Point defects in crystals that contain silicon: calculated maximum atomic spin moment and maximum gap near the Fermi level

Using the unnamed code with HSE03, we computed the maximum atomic spin moment and maximum gap near the Fermi level of 7 point defects in crystals that contain silicon, and the table reports the results. The calculations start from structures that had been relaxed with PBE.

| crystal | crystal structure | defect | max. spin moment of an atom (μB) | max. gap near the Fermi level (eV) |
|---|---|---|---|---|
| ZnSiO3 | C2/m | Si vacancy, cell of 29 atoms | 0.652 | 2.516 |
| Ge2SiN4 | Cc | Ge vacancy (site 1 of 2), cell of 27 atoms | 0.587 | 1.398 |
| Li4SiO4 | P-1 | N-doped, cell of 36 atoms | 0.522 | 3.107 |
| Si3Ge3N8 | Pm | 16.7% Al | 0.258 | 3.732 |
| Mg2SiGeO6 | R3 | Mg-on-Si antisite, cell of 40 atoms | 0.253 | 5.310 |
| In2SiGeO7 | Cm | Hg-doped, cell of 44 atoms | 0.190 | 2.490 |
| ZnAl6SiN8 | Pm | Zn-on-N antisite (site 5 of 6), cell of 32 atoms | 0.070 | 1.698 |

- The data give no clear sign that the maximum gap near the Fermi level depends on the maximum atomic spin moment.
- Si3Ge3N8 with 16.7% Al and the Mg-on-Si antisite in Mg2SiGeO6 have nearly the same maximum atomic spin moment, 0.258 μB and 0.253 μB, but clearly different maximum gaps near the Fermi level, 3.732 eV and 5.310 eV.
- Among these crystals, the Mg-on-Si antisite in Mg2SiGeO6 has the largest maximum gap near the Fermi level, 5.310 eV, and the Ge vacancy in Ge2SiN4 the smallest, 1.398 eV.